Here are 12 films with (11-20) faces with their minimum direct gap and ionisation energy. These values come from LDA calculations run in SIESTA 5.4.2. Before these calculations, the structures had been relaxed with a different method, r2SCAN.

```
crystal             crystal structure              film  minimum direct gap (eV)  ionisation energy (eV)
Si(11-20)                         R-3  11.7 Å, H-capped                      0.6                   4.592
ScInCu2O4(11-20)                P-3m1             4.9 Å                      0.7                   4.705
AlGaSbAs(11-20)                  P3m1             8.4 Å                      1.5                   5.125
Zr2HfS6(11-20)                  P-3m1             4.7 Å                      0.5                   5.254
YH2Cl(11-20)                   P6/mmm             7.6 Å                      1.5                   5.284
In2SbAs(11-20)                   P3m1             4.4 Å                      1.6                   5.287
Ga2In3As3P2(11-20)                R3m             4.1 Å                      1.9                   5.419
GaAlAs2(11-20)                    R3m             4.0 Å                      1.9                   5.542
ZnCd4Te4Se(11-20)                 R3m             8.9 Å                      1.4                   5.574
AlGaPN(11-20)                    P3m1             3.5 Å                      2.4                   5.671
Mg3HgSe2S2(11-20)                P3m1             4.1 Å                      2.6                   6.027
PbClF(11-20)                 P6_3/mmc             4.3 Å                      3.9                   6.973
```

There is a general tendency for the ionisation energy to be higher when the minimum direct gap is larger, but it is a tendency, not a strict rule. In2SbAs(11-20) and ZnCd4Te4Se(11-20) go against the trend. The minimum direct gap is larger for In2SbAs(11-20) (1.6 eV versus 1.4 eV), but the ionisation energy of In2SbAs(11-20) (5.287 eV) is lower than that of ZnCd4Te4Se(11-20) (5.574 eV).